**Table of density of states near the Fermi level and work function for films that contain tantalum**

Calculations with PBE in CP2K 2026.2 provided the density of states near the Fermi level and work function of the 11 films that contain tantalum in the table. The calculations used crystal structures that had been relaxed with PBEsol.

| crystal | crystal structure | film | DOS within 0.2 eV of the Fermi level (states/eV per atom) | work function (eV) |
|---|---|---|---|---|
| HfTa3Nb2(010) | – | 14 Å, Hf at the surface | 1.41 | 4.569 |
| TiTaAlSi3(110) | – | 8 Å, Al at the surface | 0.50 | 4.429 |
| TiTa2Mo3(010) | – | 14 Å, Ti at the surface | 0.97 | 4.381 |
| TaWSi4(100) | C2/m | 8.0 Å | 0.53 | 4.380 |
| TaN(10-11) | P-62m | 9.7 Å | 0.34 | 4.106 |
| Ta2VC3(001) | Immm | 9.2 Å | 0.54 | 4.029 |
| Ta2CS(11-20) | R-3m | 4.9 Å | 0.52 | 4.006 |
| TaMo(100) | Cmmm | 9.6 Å | 1.21 | 3.840 |
| TiTa(100) | Cmmm | 6.5 Å | 1.36 | 3.536 |
| TiTa2Nb2N5(100) | C2/m | 13.9 Å | 0.39 | 3.319 |
| Ti3Ta2VC3(11-20) | – | 9 Å, V at the surface | 0.81 | 3.300 |

No clear relation between the density of states near the Fermi level and the work function is apparent in this table. The largest work function in the table is found for HfTa3Nb2(010), with 4.569 eV. The smallest work function is that of Ti3Ta2VC3(11-20), with 3.300 eV.